### Formation energy and volume per atom for a set of crystals that contain aluminium

The table below lists the formation energy and volume per atom of 8 crystals that contain aluminium, calculated with PBEsol in VASP 6.6.1.

```
crystal,structure,formation energy (eV/atom),volume per atom (Å³)
Ti2Al12WMo,I4/mmm,-0.3244,15.089
AlB3Sb2N2,Cm,0.0852,12.919
Al7Cu,Pmmm,-0.0206,15.475
Y2AlRe2Sb,Amm2,-0.2728,20.477
Al9Co4Ni2,R3,-0.5158,13.372
Al3P2N,C222,-0.6898,16.439
ZrTiAl6,P4/nmm,-0.4560,16.286
Sc2Al4GaBN8,I-4m2,-1.1792,10.868
```

In this table, the formation energy and the volume per atom show no clear relation. Of all crystals in the table, AlB3Sb2N2 has the highest formation energy (0.0852 eV/atom), and Sc2Al4GaBN8 has the lowest formation energy (-1.1792 eV/atom).